# Table: volume per atom and formation energy for crystals of two elements

Below are 16 crystals of two elements with their volume per atom and formation energy, as calculated in UPET with PET-MAD-S 1.6. The mean atomic mass column is taken from the formula rather than from the calculations.

```
crystal,volume per atom (Å³),formation energy (eV/atom),mean atomic mass (u)
Cs3Bi (P6_3/mmc),53.411,-0.433,151.9
In4Br7 (R-3m),36.037,-1.007,92.6
Ba2N (R-3m),34.136,-0.621,96.2
Ga4Br7 (R-3m),32.256,-0.866,76.2
Sc3Pb (I4/mmm),23.665,-0.357,85.5
Zr2Al (I4/mcm),21.322,-0.367,69.8
Si5Ge3 (P-43m),21.079,0.005,44.8
PbF2 (rutile),20.557,-2.508,81.7
GaGe (NiAs type),19.531,0.254,71.2
Nb3Au (Cmmm),17.894,-0.074,118.9
PtGe4 (P4/nbm),17.886,0.005,97.1
PbF2 (fluorite),17.365,-2.596,81.7
LiAg (Cmcm),16.786,-0.115,57.4
NbSi2 (I4/mmm),14.555,-0.435,49.7
Zr3N2 (R-3c),14.480,-1.671,60.3
NbRh3 (Cu3Au type),14.456,-0.580,100.4
```

In this table the formation energy and the mean atomic mass do not seem to be related in any clear way. GaGe comes out with the highest formation energy, at 0.254 eV/atom, while PbF2 (fluorite) has the lowest formation energy, at -2.596 eV/atom.